Calculated volume per atom and density of crystals of three elements

The following table holds calculated values. It gives the volume per atom and density for 10 crystals of three elements. The calculations used PET-MAD-S 1.6 in UPET. Unlike the other columns, the mean atomic mass does not come from the calculations. It is read off the formula.

```
crystal,structure,volume per atom (Å³),density (g/cm³),mean atomic mass (u)
In4As3P,I-42m,27.720,5.354,89.4
BaGaAg2,R-3m,26.332,6.665,105.7
MgZnSe2,Cm,24.527,4.191,61.9
CdSiP2,R3m,22.005,3.819,50.6
LuPtSn,P-62m,20.715,13.059,162.9
TlW6O18,P6mm,14.450,7.333,63.8
TaVSi4,P2,13.369,7.126,57.4
TaVO5,P2_1/m,12.891,5.739,44.6
AlGa5N6,P31m,11.208,5.675,38.3
Ti2CN,Pnnm,9.885,5.113,30.4
```

The largest volume per atom belongs to In4As3P. The smallest volume per atom belongs to Ti2CN. In most cases, the crystal with the higher mean atomic mass also has the larger volume per atom. LuPtSn and In4As3P form an exception. LuPtSn has the higher mean atomic mass of the two, with 162.9 u against 89.4 u. Its volume per atom, however, is smaller, with 20.715 Å³ against 27.720 Å³.